**Computed density of states near the Fermi level and maximum atomic spin moment for a set of films with (100) faces**

For 7 films with (100) faces, the density of states near the Fermi level and maximum atomic spin moment were computed with r2SCAN. The program used was VASP 6.6.1. The table summarises the results. The geometry of each crystal was fixed in advance by a relaxation with LDA.

| crystal | crystal structure | film | DOS within 0.2 eV of the Fermi level (states/eV per atom) | max. spin moment of an atom (μB) |
|---|---|---|---|---|
| Mn3P2Te(100) | – | 8 Å, Te at the surface | 0.46 | 3.080 |
| CoRh(100) | Pmmn | 9.1 Å | 0.84 | 2.203 |
| Fe2Ni3(100) | C2/m | 3.5 Å | 0.71 | 3.053 |
| Fe2CoNi2Pt(100) | – | 12 Å, Pt at the surface | 0.67 | 2.789 |
| FeCoNi(100) | C2/m | 17.8 Å | 0.80 | 2.674 |
| V5Se2O8(100) | – | 11 Å, Se at the surface | 0.35 | 1.385 |
| Mn3AsP2(100) | – | 8 Å, As at the surface | 0.44 | 2.832 |

The maximum atomic spin moment does not follow the density of states near the Fermi level in any clear way here. Among these crystals, the maximum atomic spin moment is largest for Mn3P2Te(100) and smallest for V5Se2O8(100), with values of 3.080 μB and 1.385 μB respectively.